## Values of surface energy, mean nearest-neighbour distance, ionisation energy and electron affinity in films with (001) faces that contain nitrogen

The surface energy, mean nearest-neighbour distance, ionisation energy and electron affinity in this table rest on calculations with PBE in VASP 6.6.1 and cover 9 films with (001) faces that contain nitrogen.

```
crystal,crystal structure,film,surface energy (J/m²),mean nearest-neighbour distance (Å),ionisation energy (eV),electron affinity (eV)
BaSiN2(001),Cmce,11.5 Å,1.3,1.9788,3.140,1.25
Sc2AlN3(001),Immm,9.2 Å,2.5,2.0615,3.323,2.38
YN(001),rock salt,9.8 Å,1.0,2.3511,3.178,2.90
LuN(001),rock salt,9.5 Å,1.2,2.2921,3.284,2.97
YSc4N5(001),I4/m,6.9 Å,1.1,2.2240,3.377,3.14
ScN(001),rock salt,11.3 Å,1.2,2.2086,3.546,3.52
Ta3N5(001),Cmcm,15.5 Å,1.6,1.9777,4.799,3.57
Nb3N5(001),Cmcm,5.2 Å,1.5,1.9355,5.386,4.89
TaNO(001),P2_1/c,7.7 Å,1.5,1.9531,6.845,4.93
```

At 4.93 eV, the electron affinity of TaNO(001) is the largest in the table. The smallest electron affinity belongs to BaSiN2(001), with 1.25 eV. A larger electron affinity generally goes along with a higher ionisation energy in this table, although the trend is not strict. Against the trend, the ionisation energy of YN(001) is lower than that of Sc2AlN3(001), 3.178 eV against 3.323 eV, although its electron affinity is larger, 2.90 eV against 2.38 eV.